### Mean nearest-neighbour distances for crystals of space group Pm that contain phosphorus

The table below lists the mean nearest-neighbour distances of 14 crystals of space group Pm that contain phosphorus, calculated at the PET-OMat-S level with UPET. Mean atomic masses are taken from the formulae rather than from the calculations.

| crystal | mean atomic mass (u) | mean nearest-neighbour distance (Å) |
|---|---|---|
| Si5GeP7N | 31.7 | 2.1210 |
| ScGa2BP4 | 39.9 | 2.2084 |
| Al3GaAs2P2 | 45.3 | 2.4053 |
| Be2Ge2As3P | 52.4 | 2.2866 |
| AlIn3PN3 | 55.6 | 2.1177 |
| AlGa4In3P8 | 56.1 | 2.4127 |
| Al2In3AsP2N2 | 56.3 | 2.2116 |
| Ga5InAs3P3 | 65.1 | 2.4245 |
| Al4Ga2Sb3As2P | 66.1 | 2.5243 |
| AlSb5P6 | 68.5 | 2.5739 |
| GaIn5P6 | 69.1 | 2.5121 |
| In8As3P5 | 81.1 | 2.5977 |
| AlIn7As6P2 | 83.9 | 2.5883 |
| In4SbAs2P | 95.2 | 2.6594 |

There is a general tendency for the mean atomic mass to be higher where the mean nearest-neighbour distance is larger. ScGa2BP4 and AlIn3PN3 are an exception: the mean nearest-neighbour distance of ScGa2BP4 is larger (2.2084 Å against 2.1177 Å), but its mean atomic mass of 39.9 u is lower than that of AlIn3PN3 (55.6 u). Al3GaAs2P2 and Al2In3AsP2N2 should be flagged as well. In spite of the larger mean nearest-neighbour distance of Al3GaAs2P2 (2.4053 Å, compared with 2.2116 Å for Al2In3AsP2N2), the mean atomic mass of Al3GaAs2P2 is lower, at 45.3 u against 56.3 u. For mean nearest-neighbour distance, the extremes are In4SbAs2P at 2.6594 Å and AlIn3PN3 at 2.1177 Å, the former being the largest and the latter the smallest in the table.